### Results for crystals that contain rubidium: bulk modulus and Debye temperature

The table that follows gives calculated values of bulk modulus and Debye temperature for 16 crystals that contain rubidium. All calculations were run in UPET 0.3.1 with PET-OMAD-S.

```
crystal               bulk modulus (GPa)  elastic Debye temperature (K)
RbCdSb (P4/nmm)                     20.4                          150.7
Rb2Te (antifluorite)                12.4                          120.8
Rb3KBr4 (Pm-3m)                     14.3                          144.9
Rb4HgP2 (R-3m)                      15.6                          132.9
Rb3KF4 (Pm-3m)                      29.9                          244.4
RbKF2 (P4/mmm)                      28.9                          266.2
RbK3I4 (Pm-3m)                      11.0                          117.1
RbIO3 (R3m)                         24.7                          241.7
RbBC7 (Amm2)                        97.5                          714.1
Rb3NaBr4 (Pm-3m)                    15.3                          151.8
RbW2O6 (Fm-3m)                     221.6                          583.1
RbKCl2 (P4/mmm)                     16.6                          196.6
Rb2InAgBr6 (Fm-3m)                  27.3                          159.6
Rb2NbVO6 (Fm-3m)                   176.7                          652.9
RbAg2I3 (Cmcm)                      11.2                          108.8
CsRbAg4I6 (Amm2)                    10.3                           97.6
```

The highest Debye temperature in the table, 714.1 K, belongs to RbBC7, whereas CsRbAg4I6 has the lowest, 97.6 K. Broadly speaking, Debye temperature and bulk modulus move together: the crystals whose Debye temperature is higher mostly show a higher bulk modulus. The tendency is not without exceptions. Thus RbBC7 has a higher Debye temperature than RbW2O6 (714.1 K against 583.1 K), yet its bulk modulus is lower: 97.5 GPa compared with 221.6 GPa. Splitting the table, one finds a mean Debye temperature of 492.6 K among the 3 crystals that contain oxygen and of 200.4 K among the others.